Here we have 16 crystals of space group P6/mmm, and the table gives their volume per atom and shortest interatomic distance as we calculate them with PBEsol in the unnamed code.

```
crystal   volume per atom (Å³)  shortest distance (Å)
CsCr3Sb5                 26.21                  2.665
Mg                       22.83                  2.925
Zr                       22.22                  2.871
Hf                       21.38                  2.840
YGa2                     20.19                  2.406
LaCo5                    13.80                  2.426
YCo5                     13.16                  2.397
CaNi5                    13.14                  2.391
YB2                      11.83                  1.889
TaN                      11.35                  2.090
Li3N                     10.83                  1.922
ScB2                      9.73                  1.804
NbB2                      9.10                  1.788
TiBe12                    8.62                  2.106
TiB2                      8.37                  1.742
CrB2                      7.39                  1.706
```

Of all these crystals, CrB2 shows the smallest volume per atom at 7.39 Å³, while CsCr3Sb5 reaches 26.21 Å³, the largest volume per atom here. Shortest interatomic distance and volume per atom tend to move together here: a larger shortest interatomic distance usually comes with a larger volume per atom.

Compare TiBe12 with YB2. With 2.106 Å against 1.889 Å, TiBe12 has the larger shortest interatomic distance, yet its volume per atom of 8.62 Å³ comes out smaller than the 11.83 Å³ we find for YB2. If we split the table, the 5 crystals that contain boron average 9.28 Å³ in volume per atom, while the rest average 16.70 Å³.